Calculated maximum atomic spin moments of crystals of two elements

This table collects the maximum atomic spin moments of 16 crystals of two elements. The values come from WC calculations carried out in Quantum ESPRESSO. Prior to the calculations, each structure was relaxed using PBE. The mean atomic mass is not a computed result. It follows from the chemical formula.

\begin{tabular}{lrrr}
\hline
crystal & structure & mean atomic mass (u) & max. spin moment of an atom (μB) \\
\hline
Co2Ir & Immm & 103.36 & 1.4 \\
Fe3Pt & Cu3Au type & 90.65 & 2.8 \\
CrSb & NiAs type & 86.88 & 2.8 \\
NbMn & Cmmm & 73.92 & 0.9 \\
Cr2Br5 & C2/c & 71.93 & 3.4 \\
Fe3Pd & P-6m2 & 68.49 & 2.8 \\
Ni4N & Pm-3m & 49.76 & 0.6 \\
Fe4C & Pm-3m & 47.08 & 2.8 \\
Cr2Cl5 & C2/c & 40.18 & 3.3 \\
FeO & rock salt & 35.92 & 3.5 \\
FeO & P4\_2/mmc & 35.92 & 2.0 \\
MnN & I-4m2 & 34.47 & 1.4 \\
V2O3 & Ia-3 & 29.98 & 1.6 \\
Cr2F5 & C2/c & 28.43 & 2.9 \\
VO2 & P4\_2/mnm & 27.65 & 0.8 \\
MnB2 & P6/mmm & 25.52 & 1.7 \\
\hline
\end{tabular}

No crystal in the table exceeds the maximum atomic spin moment of FeO (rock salt), which is 3.5 μB. None falls below that of Ni4N, which is 0.6 μB. Within this set, the mean atomic mass does not follow the maximum atomic spin moment in any recognizable way.

Replacing one element by the next member of its group raises the maximum atomic spin moment at each step: Cr2F5 2.9 μB, Cr2Cl5 3.3 μB, Cr2Br5 3.4 μB. The 4 crystals that contain chromium have a mean maximum atomic spin moment of 3.1 μB, against 1.9 μB for the others.